Table of density, mean nearest-neighbour distance, minimum optical phonon frequency and maximum zone-centre phonon frequency without LO shift for crystals that contain phosphorus

The table lists the density, mean nearest-neighbour distance, minimum optical phonon frequency and maximum zone-centre phonon frequency without LO shift of 6 crystals that contain phosphorus, calculated with PET-OMat-S in UPET 0.3.1.

\begin{tabular}{lrrrrr}
\hline
crystal & structure & density (g/cm³) & mean nearest-neighbour distance (Å) & min. optical phonon at Γ (cm⁻¹) & max. phonon at Γ, no LO shift (cm⁻¹) \\
\hline
Fe3NiP & Pm-3m & 6.1 & 2.2355 & -136.62 & 580.01 \\
AlIn5P6 & Immm & 5.1 & 2.6593 & -105.81 & 406.75 \\
Al2GaInP4 & P3m1 & 3.4 & 2.4063 & 54.86 & 433.35 \\
CoReP & Pnma & 12.8 & 2.2248 & 123.17 & 469.23 \\
Ta2AsP & Imm2 & 11.6 & 2.5579 & 127.70 & 376.65 \\
CaMg2P2 & P-3m1 & 2.3 & 2.6643 & 158.25 & 316.57 \\
\hline
\end{tabular}

The minimum optical phonon frequency and the maximum zone-centre phonon frequency without LO shift tend to move in opposite directions: a higher minimum optical phonon frequency usually comes with a lower maximum zone-centre phonon frequency without LO shift. The tendency does not hold for CoReP and AlIn5P6. Although CoReP has a higher minimum optical phonon frequency (123.17 cm⁻¹ against -105.81 cm⁻¹), its maximum zone-centre phonon frequency without LO shift of 469.23 cm⁻¹ is higher than the 406.75 cm⁻¹ of AlIn5P6. The minimum optical phonon frequency ranges from -136.62 cm⁻¹ for Fe3NiP to 158.25 cm⁻¹ for CaMg2P2. Negative values in the phonon table mark imaginary frequencies. Such a frequency shows that the structure, as given, is not stable.